Listed are 6 crystals that contain aluminium. For each, band gap and maximum zone-centre phonon frequency without LO shift were calculated with revPBE, using Quantum ESPRESSO.

```json
[
  {"crystal": "AlPd", "structure": "CsCl type", "band gap (eV)": 0.00, "max. phonon at Γ, no LO shift (cm⁻¹)": 220.0},
  {"crystal": "TaAl", "structure": "P4/mmm", "band gap (eV)": 0.00, "max. phonon at Γ, no LO shift (cm⁻¹)": 295.4},
  {"crystal": "AlSb", "structure": "wurtzite", "band gap (eV)": 0.96, "max. phonon at Γ, no LO shift (cm⁻¹)": 307.7},
  {"crystal": "AlN", "structure": "wurtzite", "band gap (eV)": 4.00, "max. phonon at Γ, no LO shift (cm⁻¹)": 701.5},
  {"crystal": "ZnAl2O4", "structure": "spinel", "band gap (eV)": 3.85, "max. phonon at Γ, no LO shift (cm⁻¹)": 728.5},
  {"crystal": "CdAl2O4", "structure": "spinel", "band gap (eV)": 2.67, "max. phonon at Γ, no LO shift (cm⁻¹)": 735.2}
]
```

In most cases, the higher the maximum zone-centre phonon frequency without LO shift, the larger the band gap. CdAl2O4 departs from the tendency relative to AlN: maximum zone-centre phonon frequency without LO shift 735.2 cm⁻¹ against 701.5 cm⁻¹, band gap 2.67 eV against 4.00 eV. Its band gap is thus smaller although its maximum zone-centre phonon frequency without LO shift is higher. Of all entries, CdAl2O4 has the highest maximum zone-centre phonon frequency without LO shift, at 735.2 cm⁻¹, and AlPd the lowest, at 220.0 cm⁻¹.